Calculated minimum direct gaps for crystals that contain oxygen

The minimum direct gaps shown for these 11 crystals that contain oxygen come from r2SCAN calculations run in VASP. The crystal structures were relaxed with PBEsol beforehand. Mean atomic masses come from the chemical formulas, not from the calculations.

```
crystal    structure  minimum direct gap (eV)  mean atomic mass (u)
Zr2ZnPbO6     P4/mmm                    0.623                 55.10
HfSnO4        P2_1/c                    3.242                 60.20
Ti2SnO6           C2                    4.179                 34.49
Ca2TiSnO6      Fm-3m                    3.738                 34.27
GaInCu2O4      P-3m1                    1.469                 46.95
LuTaO4         P-4m2                    3.331                 69.99
NaNbSO2       P4/mmm                    1.250                 35.99
HfZn2GeO6         R3                    3.775                 47.79
SrBiClO2        Cmcm                    4.021                 72.81
LaVO4       I4_1/amd                    3.415                 42.31
MgZnGa4O8      F-43m                    3.618                 35.47
```

Ti2SnO6 has the largest minimum direct gap in the table (4.179 eV). The smallest belongs to Zr2ZnPbO6 (0.623 eV). The mean atomic mass and the minimum direct gap vary here without a clear connection.